The table below collects the formation energy, density and volume per atom for 10 crystals that contain antimony, computed with PBEsol in GPAW. The mean atomic mass column isn't a calculated result, since it simply follows from the formula.

```
crystal       structure  mean atomic mass (u)  formation energy (eV/atom)  density (g/cm³)  volume per atom (Å³)
InBSbAs             R3m                  80.6                       0.220            5.899                 22.68
In2SbP           P4/mmm                  95.6                       0.077            6.608                 24.02
GaIn3Sb2As2        P3m1                 100.9                      -0.094            5.623                 29.81
Ga2In3Sb3As2         Cm                  99.9                      -0.124            5.656                 29.33
CuAgSb2S4        Pmn2_1                  67.9                      -0.251            5.304                 21.26
KHgSb            P6_3mc                 120.5                      -0.296            5.194                 38.52
Li4In2SbAs         Pmma                  56.8                      -0.352            5.064                 18.61
ScGeSbTe4         I-4m2                 107.1                      -0.354            6.072                 29.29
Na3Li3Sb2         P-6m2                  41.7                      -0.475            2.836                 24.40
SbO2           I4_1/amd                  51.3                      -1.214            5.542                 15.36
```

As a rough rule in this table, a higher mean atomic mass goes along with a larger volume per atom, with some exceptions. Take CuAgSb2S4 and Na3Li3Sb2, though. The mean atomic mass of CuAgSb2S4 is higher, 67.9 u to 41.7 u, but its volume per atom, at 21.26 Å³, is smaller than the 24.40 Å³ of Na3Li3Sb2. If we look down the volume per atom column, KHgSb has the largest volume per atom, 38.52 Å³, while SbO2 has the smallest volume per atom, 15.36 Å³.